Using PET-OMat-S in UPET, we calculated the lattice parameter a, formation energy and c-axis lattice thermal conductivity at 300 K of 7 crystals of space group P4/nmm, and the results are listed below.

```
crystal	a (Å)	formation energy (eV/atom)	c-axis lattice thermal conductivity at 300 K (W/(m K))
LiBeP	3.607	-0.6048	4.76
NaZnP	4.082	-0.4174	1.82
NaMgP	4.326	-0.6307	1.33
NaMgAs	4.426	-0.6308	1.18
KLiSe	4.528	-1.2249	1.75
RbLiSe	4.638	-1.1924	0.95
KNaTe	5.079	-1.0137	0.80
```

Of all entries, LiBeP has the highest c-axis lattice thermal conductivity at 300 K at 4.76 W/(m K), and KNaTe has the lowest c-axis lattice thermal conductivity at 300 K at 0.80 W/(m K). Crystals with a higher c-axis lattice thermal conductivity at 300 K tend to have a smaller lattice parameter a, though there are exceptions. Counterexample: KLiSe, c-axis lattice thermal conductivity at 300 K 1.75 W/(m K), lattice parameter a 4.528 Å, against NaMgP, c-axis lattice thermal conductivity at 300 K 1.33 W/(m K), lattice parameter a 4.326 Å. The c-axis lattice thermal conductivity at 300 K is higher for KLiSe, the lattice parameter a larger. On average, the c-axis lattice thermal conductivity at 300 K is 2.64 W/(m K) for the 3 crystals that contain phosphorus, and 1.17 W/(m K) for the others.